Table of substitution energy, change in volume per atom and gap between filled and empty levels for calcium-doped crystals

For 7 calcium-doped crystals, the substitution energy, change in volume per atom and gap between filled and empty levels were calculated with r2SCAN, using the unnamed plane-wave code, and the results are collected in the table.

| crystal | crystal structure | defect | substitution energy (eV) | change in volume (%) | gap between filled and empty levels (eV) |
|---|---|---|---|---|---|
| SrLu2O4 | Cmcm | Ca-doped, cell of 28 atoms | −0.14 | −1.288 | 3.463 |
| BaO | NiAs type | Ca-doped, cell of 36 atoms | −0.08 | −1.760 | 2.920 |
| ZnS | wurtzite | Ca-doped, cell of 36 atoms | −1.74 | 2.722 | 2.741 |
| SnS | Pnma | Ca-doped, cell of 32 atoms | −3.27 | −1.026 | 1.195 |
| YP5 | P2_1/m | Ca-doped, cell of 36 atoms | 1.44 | 0.375 | 0.000 |
| LaAlO3 | R-3c | Ca-doped, cell of 40 atoms | 3.83 | −0.692 | 0.000 |
| InCuSe2 | I-42d | Ca-doped, cell of 32 atoms | −1.91 | 4.385 | 0.000 |

As a rule, where the gap between filled and empty levels is larger, the change in volume per atom is smaller. Ca-doped ZnS and Ca-doped LaAlO3 go against this tendency: Ca-doped ZnS has the larger gap between filled and empty levels (2.741 eV against 0.000 eV), yet its change in volume per atom is larger, 2.722 % against −0.692 %. For the 3 crystals that contain oxygen, the change in volume per atom averages −1.247 %. The others average 1.614 %. No crystal here exceeds Ca-doped InCuSe2 in change in volume per atom, which reaches 4.385 %, and none falls below Ca-doped BaO, which comes to −1.760 %.

Each defect is taken as neutral, and any atom added or removed is exchanged with the pure element.